## Table of electronic permittivity, mean nearest-neighbour distance and birefringence for crystals that contain silicon

The 7 crystals that contain silicon in the table come with their electronic permittivity, mean nearest-neighbour distance and birefringence. These are r2SCAN+D3(BJ) results from the unnamed code.

| crystal | structure | electronic relative permittivity | mean nearest-neighbour distance (Å) | birefringence, extraordinary less ordinary index |
|---|---|---|---|---|
| Zr2SiGeO8 | I-4m2 | 4.01 | 1.755 | 0.0673 |
| Sr2SiGeO6 | Fm-3m | 3.89 | 1.984 | 0.0000 |
| ZrSiO4 | I4_1/amd | 3.87 | 1.706 | 0.0498 |
| Hf2SiGeO8 | I-4m2 | 3.83 | 1.751 | 0.0761 |
| Th2SiGeO8 | I-4m2 | 3.61 | 1.805 | 0.0641 |
| SiO2 | rutile | 3.25 | 1.757 | 0.0464 |
| Cs2SiF6 | Fm-3m | 1.99 | 2.024 | 0.0000 |

Of all entries, Cs2SiF6 has the largest mean nearest-neighbour distance, 2.024 Å. ZrSiO4 has the smallest one, 1.706 Å. Crystals with a larger mean nearest-neighbour distance mostly have a lower birefringence. The tendency does not hold for Zr2SiGeO8 compared with ZrSiO4. Zr2SiGeO8 has the larger mean nearest-neighbour distance, 1.755 Å against 1.706 Å. Its birefringence of 0.0673 is still higher than the 0.0498 of ZrSiO4.